# Calculated formation energy and density across crystals of space group P4/mmm

The formation energy and density of 9 crystals of space group P4/mmm fill the table below. None of these numbers is measured. The unnamed code computes them all with r2SCAN+D3(BJ).

```
crystal    formation energy (eV/atom)  density (g/cm³)
Cs2AuPCl6                      −1.262            4.335
Cs2AuPBr6                      −1.144            5.184
Cs2AuPI6                       −0.962            5.502
LaTi2CuO6                      −2.935            5.715
AlAgO2                         −1.542            5.787
Ca2TaInO6                      −2.798            5.933
BaSnSO2                        −1.903            6.023
Ta2Al5Cu                       −0.228            7.644
Zr4AgAu                        −0.284            8.885
```

- This set of crystals reveals no clear connection between the formation energy and the density.
- The density ranges from 4.335 g/cm³ for Cs2AuPCl6 up to 8.885 g/cm³ for Zr4AgAu.
- In the series Cs2AuPCl6 4.335 g/cm³, Cs2AuPBr6 5.184 g/cm³, Cs2AuPI6 5.502 g/cm³, only one element changes, moving down a group of the periodic table, and the density rises at every step.
- Among the crystals, 3 contain phosphorus. Their mean density is 5.007 g/cm³, against 6.665 g/cm³ for all the others.